### Computed net spin moment per atom and density of states near the Fermi level of selected films with (110) faces

This brief collects calculated values of net spin moment per atom and density of states near the Fermi level for 6 films with (110) faces. All calculations were done with rev-vdW-DF2 in VASP 6.6.1. These calculations start from structures that had already been relaxed with PBE.

```
crystal	crystal structure	film	net moment per atom (μB)	DOS within 0.2 eV of the Fermi level (states/eV per atom)
MnNi(110)	CsCl type	10.3 Å	2.168	0.6
FeCo(110)	–	8 Å, Fe at the surface	2.235	0.7
Ta2CoMo(110)	Heusler	8.9 Å	0.106	0.9
HfCoSi(110)	half-Heusler	10.2 Å	0.000	0.9
FeCo2Pt(110)	–	8 Å, Pt at the surface	1.655	1.1
MnFe2Co(110)	P4mm	8.0 Å	2.195	1.3
```

Across these entries, the net spin moment per atom and the density of states near the Fermi level vary without an evident pattern between them. Of the crystals listed, 3 contain iron. Their mean net spin moment per atom is 2.028 μB, compared with 0.758 μB for the others.